### Effective hole mass and band gap calculated for crystals of space group P3m1

Calculations with LDA, run in VASP 6.6.1, gave the effective hole mass and band gap of 9 crystals of space group P3m1, which are listed in the table. All structures used here had first been relaxed with r2SCAN. The mean atomic mass was derived from the formula of each crystal rather than calculated.

```
crystal     hole mass (mₑ)  mean atomic mass (u)  band gap (eV)
MgCd7Se8               0.2                  90.2            0.5
Zn4Te2SeS              0.2                  78.5            0.3
ScIn5N6                0.2                  58.6            0.3
SiGeSn4O8              0.9                  50.3            1.3
InAlN2                 0.4                  42.5            0.4
Sc3Ga2InN6             0.6                  39.4            1.0
TiSiC2                 0.4                  25.0            1.0
ScAlN2                 2.7                  25.0            2.7
TiSi3O8                1.4                  21.7            4.2
```

We compared the 3 crystals that contain silicon with the rest: their mean band gap was 2.2 eV, compared with 0.9 eV for the others. The effective hole mass and the band gap mostly rose together: crystals with a larger effective hole mass generally showed a larger band gap. InAlN2 did not follow this tendency. Its effective hole mass was larger than that of MgCd7Se8 (0.4 mₑ against 0.2 mₑ), yet its band gap was smaller, at 0.4 eV against 0.5 eV.